Below are the density and volume per atom of 13 crystals that contain scandium. They were calculated with vdW-DF. The program was SIESTA. Mean atomic mass comes directly from the formula. The calculations do not produce it.

| crystal | mean atomic mass (u) | density (g/cm³) | volume per atom (Å³) |
|---|---|---|---|
| ScTa5 (P-62m) | 158.28 | 13.403 | 19.609 |
| ScHf5 (P-62m) | 156.23 | 11.275 | 23.009 |
| YScIn2N4 (Fmmm) | 52.44 | 6.351 | 13.711 |
| ScTi5 (P-62m) | 47.38 | 4.196 | 18.753 |
| Sc4In3N7 (R-3m) | 44.45 | 5.837 | 12.647 |
| CuScO2 (P6_3/mmc) | 35.12 | 4.313 | 13.524 |
| ScAlGa2N4 (R3m) | 33.43 | 5.405 | 10.269 |
| YSc3AlN5 (Cm) | 32.08 | 4.440 | 11.998 |
| Ca2ScNbO6 (P4/mmm) | 31.40 | 3.882 | 13.432 |
| ScN (rock salt) | 29.48 | 4.137 | 11.834 |
| ScAl2GaO6 (R3) | 26.46 | 4.321 | 10.170 |
| ScAlO3 (cubic perovskite) | 23.99 | 4.003 | 9.951 |
| ScBN2 (Pmma) | 20.95 | 3.277 | 10.612 |

In most cases, the crystal with the higher density also has the higher mean atomic mass. ScAlGa2N4 and ScTi5 go against this tendency. The density of ScAlGa2N4 is higher, at 5.405 g/cm³ against 4.196 g/cm³. Yet its mean atomic mass is lower, at 33.43 u against 47.38 u.

ScTi5 has heavier atoms than ScAlGa2N4. One might expect it to be denser. Yet its volume per atom is 18.753 Å³, while that of ScAlGa2N4 is 10.269 Å³. Because density is mean atomic mass over volume per atom, the extra room makes ScTi5 less dense. Another counterexample involves YSc3AlN5 and CuScO2. Of the two, YSc3AlN5 has the higher density: 4.440 g/cm³, while CuScO2 has 4.313 g/cm³. Still, YSc3AlN5 has a mean atomic mass of 32.08 u, which is lower than the 35.12 u of CuScO2. No crystal in the table has a density above that of ScTa5, which is 13.403 g/cm³. None has a density below that of ScBN2, which is 3.277 g/cm³.